The table below lists the band gap and formation energy of 13 crystals of space group R3m, which I calculated with PBEsol in GPAW. I have included the mean atomic mass, but it was not calculated in the same sense as the other columns. It comes from the formula alone.

\begin{tabular}{lrrr}
\hline
crystal & mean atomic mass (u) & band gap (eV) & formation energy (eV/atom) \\
\hline
ZnHgAsBr & 105.20 & 0.00 & -0.21 \\
Y2Ni2BiSb & 104.32 & 0.25 & -0.85 \\
InBSb2 & 92.29 & 0.00 & 0.43 \\
ZnHgS2 & 82.52 & 0.39 & -0.49 \\
LiAlTe2 & 72.28 & 0.33 & -0.55 \\
GaMo2C & 68.41 & 0.00 & -0.20 \\
GaBAs2 & 57.59 & 0.21 & 0.06 \\
NbMoSiC & 57.24 & 0.00 & -0.31 \\
YCuSO & 50.13 & 1.00 & -1.94 \\
TiNbSiC & 45.22 & 0.00 & -0.66 \\
K2TaNbO6 & 44.80 & 2.08 & -2.67 \\
Li2AlCuAs2 & 42.38 & 0.00 & -0.43 \\
TiGeSn2O8 & 40.49 & 2.51 & -1.75 \\
\hline
\end{tabular}

Splitting the table into the 3 crystals that contain oxygen and the rest, I find mean values of band gap of 1.86 eV and 0.12 eV. Where the band gap is larger, the formation energy is mostly lower. Compare GaBAs2 and TiNbSiC. The band gap is 0.21 eV for GaBAs2 and 0.00 eV for TiNbSiC, the formation energy 0.06 eV/atom and −0.66 eV/atom. Here the crystal with the larger band gap has the higher formation energy, contrary to the trend. ZnHgS2 and Y2Ni2BiSb break the tendency too. I get a larger band gap for ZnHgS2 (0.39 eV, compared with 0.25 eV for Y2Ni2BiSb), but the formation energy of ZnHgS2 is higher, at −0.49 eV/atom compared with −0.85 eV/atom. I should mention that PBEsol usually gives band gaps smaller than the measured values.